## Computed ionisation energy, electron affinity, band gap and mean nearest-neighbour distance for a set of films with (100) faces that contain selenium

In this example, 12 films with (100) faces that contain selenium are compared. Their ionisation energy, electron affinity, band gap and mean nearest-neighbour distance were calculated with r2SCAN, using the unnamed code.

```
crystal             crystal structure                     film  ionisation energy (eV)  electron affinity (eV)  band gap (eV)  mean nearest-neighbour distance (Å)
Zr5Ti5Se2O18(100)                   –  10 Å, Se at the surface                    7.23                     4.8           2.47                               1.9676
Mg2CdSeS2(100)                 Cmc2_1                    6.2 Å                    6.32                     3.1           3.23                               2.4215
Mg2Cd2HgTeSe4(100)                 C2                    4.8 Å                    5.91                     4.3           1.65                               2.5262
Ag2HgGeSe4(100)                 I-42m                    5.9 Å                    5.89                     4.5           1.41                               2.4147
ZnHgSe2(100)                   Pna2_1                    7.2 Å                    5.77                     4.4           1.40                               2.4429
Ag2SiSe3(100)                  Cmc2_1                   12.0 Å                    5.67                     4.1           1.59                               2.3728
Mg2Zn2HgSe5(100)                I-4m2                    6.2 Å                    5.60                     3.8           1.77                               2.4793
Cd2SeS(100)                    P4/nmm                    4.0 Å                    5.39                     4.2           1.22                               2.5483
BeAg2SnSe4(100)                   I-4                    8.8 Å                    5.09                     3.9           1.18                               2.3567
SnPb2Se3(100)                    Immm                    4.3 Å                    4.91                     3.2           1.67                               2.7777
MgSn2Pb2Se5(100)                 Imm2                    8.3 Å                    4.60                     3.3           1.26                               2.7180
Sr5TeSe4(100)                    I4/m                    9.9 Å                    4.59                     2.0           2.56                               3.0372
```

A larger mean nearest-neighbour distance mostly goes with a lower ionisation energy in this table, but not in every case. An exception to this tendency is formed by Mg2Cd2HgTeSe4(100) and BeAg2SnSe4(100). The mean nearest-neighbour distance of Mg2Cd2HgTeSe4(100) is larger (2.5262 Å against 2.3567 Å), yet its ionisation energy (5.91 eV) is higher than that of BeAg2SnSe4(100) (5.09 eV). The largest mean nearest-neighbour distance in the table is found for Sr5TeSe4(100) (3.0372 Å), and the smallest mean nearest-neighbour distance for Zr5Ti5Se2O18(100) (1.9676 Å).